# Mean nearest-neighbour distance and formation energy for a set of crystals of three elements

The mean nearest-neighbour distance and formation energy in the following table are calculated values. They were obtained with WC in Quantum ESPRESSO for 12 crystals of three elements.

```
crystal,structure,mean nearest-neighbour distance (Å),formation energy (eV/atom)
TiTaSi2,Cmmm,2.5625,-0.43
La3InO,Pm-3m,2.7154,-1.48
AlInPt6,P4/mmm,2.7410,-0.54
CsBaI3,Pnma,3.4899,-1.90
TiAlSb2,P-4m2,2.6810,0.13
ZrFe2Sn,Heusler,2.6695,-0.27
Cd2TeSe,P-4m2,2.6974,-0.44
ZrRh2Sn,Heusler,2.7975,-0.77
TaNbC2,P-6,2.1543,-0.12
Ti2WSi6,C222,2.5355,-0.58
LuScF6,P-3m1,2.1195,-4.04
LiTaO3,R3c,1.9480,-2.76
```

The mean nearest-neighbour distance does not follow the formation energy in any clear way here.